### Crystals of the CsCl type: lattice parameter a, density of states near the Fermi level, Drude plasma energy and product of resistivity and mean free path

For 10 crystals of the CsCl type we give the lattice parameter a, density of states near the Fermi level, Drude plasma energy and product of resistivity and mean free path. All values were computed with vdW-DF-cx using VASP 6.6.1.

| crystal | a (Å) | DOS within 0.2 eV of the Fermi level (states/eV per atom) | Drude plasma energy (eV) | resistivity × mean free path (×10⁻¹⁶ Ω m²) |
|---|---|---|---|---|
| TiMo | 3.13 | 1.697 | 8.6 | 3.658 |
| GaRu | 2.99 | 0.874 | 7.5 | 5.696 |
| AlRu | 2.98 | 0.780 | 7.8 | 5.610 |
| TaMo | 3.20 | 0.594 | 8.1 | 6.693 |
| NbMo | 3.21 | 0.585 | 8.4 | 6.280 |
| AlNi | 2.87 | 0.410 | 7.3 | 7.272 |
| AlCo | 2.83 | 0.409 | 4.0 | 17.160 |
| MgAu | 3.27 | 0.273 | 8.8 | 8.800 |
| AlRh | 2.98 | 0.265 | 4.9 | 17.144 |
| RuSi | 2.92 | 0.119 | 5.6 | 17.629 |

- Where the Drude plasma energy is higher, the lattice parameter a is mostly larger too.
- The tendency does not hold for AlNi and AlRh. Although AlNi has the higher Drude plasma energy of the two (7.3 eV, 4.9 eV), its lattice parameter a of 2.87 Å is smaller than the 2.98 Å of AlRh.
- Crystals that contain aluminium (4 of them) have an average lattice parameter a of 2.92 Å, and the others one of 3.12 Å.